I've put the shear modulus, mean nearest-neighbour distance and elastic constant C13 of 12 crystals of space group P3m1 that contain sulfur into the table below. The figures come from PBE+D3(BJ) calculations run in the unnamed plane-wave code.

| crystal | shear modulus (GPa) | mean nearest-neighbour distance (Å) | C13 (GPa) |
|---|---|---|---|
| Sn2TeSeS2 | 14.9 | 2.6931 | 18 |
| In2SeS | 15.6 | 2.5971 | 13 |
| Al8Se5S3 | 19.2 | 2.4000 | 10 |
| Ge2Se3S | 20.3 | 2.5261 | 17 |
| ScInSiS | 22.5 | 2.5604 | 15 |
| PtSnSe2S2 | 25.2 | 2.5417 | 20 |
| HfSeS | 27.1 | 2.5830 | 8 |
| Hf2SeS3 | 27.6 | 2.5617 | 8 |
| SiSeS | 31.5 | 2.3720 | 9 |
| ReSeS | 35.0 | 2.4502 | 30 |
| Ta3NbSeS7 | 37.5 | 2.4769 | 12 |
| Mo4Te3Se3S2 | 40.5 | 2.5387 | 14 |

I can't see any clear relation between shear modulus and elastic constant C13 in this table.